Table: density, volume per atom and band gap of crystals of three elements

For 13 crystals of three elements, the table lists density, volume per atom and band gap. These are calculated values, obtained with PBE+D3(BJ) in VASP 6.6.1. The mean atomic masses come straight from the chemical formulae rather than from the calculations.

| crystal | density (g/cm³) | volume per atom (Å³) | mean atomic mass (u) | band gap (eV) |
|---|---|---|---|---|
| HfTeS (P-6m2) | 7.64 | 24.5 | 112.72 | 0.000 |
| ScNbSe4 (P2/m) | 5.64 | 22.3 | 75.62 | 0.000 |
| VSnS4 (P2/m) | 4.23 | 19.5 | 49.65 | 0.000 |
| TiSnSe4 (P2_1/m) | 5.69 | 23.5 | 80.41 | 0.000 |
| GeSeS (P-3m1) | 4.89 | 20.8 | 61.22 | 0.000 |
| Bi5SbTe9 (Cm) | 7.69 | 33.3 | 154.34 | 0.198 |
| In2PBr (Pmn2_1) | 4.78 | 29.6 | 85.13 | 0.250 |
| Bi4Se3S3 (P2/m) | 7.21 | 26.9 | 116.90 | 0.344 |
| SiPbO3 (Cmcm) | 8.41 | 11.2 | 56.66 | 0.727 |
| ScInO3 (P3m1) | 5.30 | 13.0 | 41.55 | 1.168 |
| SnPN3 (Amm2) | 4.61 | 13.8 | 38.34 | 1.425 |
| AlIO (Pmmn) | 4.94 | 19.0 | 56.63 | 2.164 |
| CdBrCl (Cm) | 4.64 | 27.2 | 75.92 | 2.872 |

Bi5SbTe9 has the largest volume per atom in the table, at 33.3 Å³, and SiPbO3 the smallest, at 11.2 Å³. If you compare two crystals, the one with the higher mean atomic mass usually has the larger volume per atom as well. The trend breaks down for HfTeS and CdBrCl. Although HfTeS has the higher mean atomic mass of the two (112.72 u and 75.92 u), its volume per atom is smaller than that of CdBrCl (24.5 Å³ and 27.2 Å³). If you take the 3 crystals that contain oxygen, their mean volume per atom comes to 14.4 Å³, against 24.1 Å³ for the remainder.